Calculated band gap, lattice parameter c and lattice parameter b for crystals of space group P-1 that contain iodine

The table lists 6 crystals of space group P-1 that contain iodine with their band gap, lattice parameter c and lattice parameter b. All values were calculated with r2SCAN+D3(BJ) in the unnamed code.

```
crystal	band gap (eV)	c (Å)	b (Å)
H2C6S2I2O	0.00	9.7646	7.515
TeH2C6S2I2	0.64	9.5417	8.154
HC4IN	1.44	11.5358	6.502
H2C9S2I2N2	1.54	10.4214	8.256
H2SeC6S2I2	0.00	8.8982	8.375
HgH4C3I2N	2.50	10.9498	8.431
```

- The lattice parameter c spans a range from 8.8982 Å for H2SeC6S2I2 to 11.5358 Å for HC4IN.
- On the whole, the lattice parameter c is larger where the band gap is larger. This is a tendency, not a law.
- Not every pair follows this. TeH2C6S2I2 has a band gap of 0.64 eV, and H2C6S2I2O one of 0.00 eV. The lattice parameter c of TeH2C6S2I2 is smaller, however, at 9.5417 Å compared with 9.7646 Å.
- The 3 crystals that contain nitrogen have a mean lattice parameter c of 10.9690 Å. For the others, the mean is 9.4015 Å.